## Table of gap between filled and empty levels and maximum atomic spin moment for point defects in crystals that contain selenium

The gap between filled and empty levels and maximum atomic spin moment given here for 9 point defects in crystals that contain selenium were calculated, with r2SCAN+D3(BJ)-ATM as the method and the unnamed code as the code. The relaxation of the structures was carried out with r2SCAN, before the calculations reported here.

```
crystal,crystal structure,defect,gap between filled and empty levels (eV),max. spin moment of an atom (μB)
Al4CdP4Se,R3m,"Al vacancy (site 4 of 4), cell of 39 atoms",0.00,0.2
ZnCd6Se3S4,R3m,"Sb-doped, cell of 42 atoms",0.00,0.3
Mg2GaCuSe4,I-42m,"I-doped, cell of 40 atoms",0.00,0.2
CdSe,wurtzite,"far pair of Sn dopants, cell of 36 atoms",0.03,0.5
Ga2TeSe2,I4_1md,"Ge-doped, cell of 40 atoms",0.35,0.2
In5AgSe4S4,P-42m,"N-doped, cell of 28 atoms",0.37,0.7
Mg2Cd3Se4S,Imm2,"As-doped, cell of 30 atoms",0.48,0.4
BaSc2Se4O12,P-1,"Sc interstitial, cell of 39 atoms",0.64,0.2
Na4SeSO8,F222,"F-doped, cell of 28 atoms",1.22,0.2
```

Splitting the table helps here: 4 crystals contain cadmium, with a mean gap between filled and empty levels of 0.13 eV, while the other crystals average 0.52 eV. For these crystals, knowing the gap between filled and empty levels tells you little about the maximum atomic spin moment.